The table below lists the Poisson's ratio, transverse speed of sound and density of 9 crystals of space group P-3m1, all calculated with PBE in the unnamed code.

| crystal | Poisson's ratio | transverse speed of sound (km/s) | density (g/cm³) |
|---|---|---|---|
| Ba2SrTi3O9 | 0.2353 | 4.336 | 5.652 |
| LuYAl2O6 | 0.2885 | 3.857 | 5.820 |
| Sr2MgNb2PbO9 | 0.2665 | 3.488 | 6.153 |
| Mn2NiO3 | 0.3512 | 3.013 | 5.849 |
| ScGaAu2O4 | 0.3489 | 2.301 | 8.927 |
| Pb3Te2S | 0.2551 | 1.791 | 7.756 |
| CuPtSn2 | 0.3462 | 1.784 | 10.207 |
| AgPtSn2 | 0.3676 | 1.512 | 9.989 |
| RbLi2Au3 | 0.3056 | 1.221 | 8.021 |

On the whole, a higher transverse speed of sound goes along with a lower density in this set. This does not hold for CuPtSn2 and RbLi2Au3: the transverse speed of sound of CuPtSn2 is higher (1.784 km/s compared with 1.221 km/s), but its density is higher, 10.207 g/cm³ against 8.021 g/cm³. Splitting the table, the 5 crystals that contain oxygen come to a mean density of 6.480 g/cm³, and the others to 8.993 g/cm³. With PBE, volumes usually come out slightly larger than measured, so the densities are slightly too low. These results do not show whether each crystal can be made in practice, and some of them exist only on paper.